Crystals that contain aluminium: shear moduli

For 8 crystals that contain aluminium we computed the shear moduli at the PBEsol level in Quantum ESPRESSO 7.5. The results are given in the following table. The mean atomic mass needs no calculation of this kind, since the formula fixes it.

| crystal | shear modulus (GPa) | mean atomic mass (u) |
|---|---|---|
| HfAlNi2 (Heusler) | 51 | 81 |
| Al2GaP3 (Imm2) | 48 | 36 |
| Al2GaBi2P (Imm2) | 28 | 95 |
| AlCuAg (P3m1) | 40 | 66 |
| Sc2AlN3 (Cmc2_1) | 71 | 26 |
| AlGaSbP (Pmm2) | 37 | 62 |
| AlIn2N3 (P3m1) | 64 | 50 |
| Al2PbTe4 (I422) | 16 | 110 |

- Looking at the shear modulus, Sc2AlN3 comes out on top with 71 GPa, and Al2PbTe4 comes last with 16 GPa.
- The shear modulus and the mean atomic mass mostly move in opposite directions here. A crystal with a higher shear modulus usually has a lower mean atomic mass.
- The trend does not hold for HfAlNi2 and AlGaSbP. The shear modulus is 51 GPa for HfAlNi2 and 37 GPa for AlGaSbP, while the mean atomic mass is 81 u for HfAlNi2, which is higher than the 62 u of AlGaSbP.